The table below lists the band gaps of 8 crystals of space group Cmmm that contain tellurium, calculated with r2SCAN in VASP. Structural relaxation was carried out separately, with PBEsol, prior to these calculations. The mean atomic mass is not a result of the calculations. It follows directly from the chemical formula.

| crystal | mean atomic mass (u) | band gap (eV) |
|---|---|---|
| CdSn2Pb3Te6 | 144.8 | 0.00 |
| CdSn2Pb3Te4Se2 | 136.6 | 0.00 |
| Te | 127.6 | 0.00 |
| NbCrTe4 | 109.2 | 0.00 |
| K2YTe2F | 73.5 | 1.30 |
| SnTeO4 | 51.7 | 0.79 |
| GeTeO4 | 44.0 | 0.70 |
| SiTeO4 | 36.6 | 0.41 |

In general, the higher the mean atomic mass, the smaller the band gap, although the trend is not strict. An exception: K2YTe2F has a higher mean atomic mass than SiTeO4 (73.5 u and 36.6 u), but the band gap of K2YTe2F, 1.30 eV, is larger than that of SiTeO4, 0.41 eV.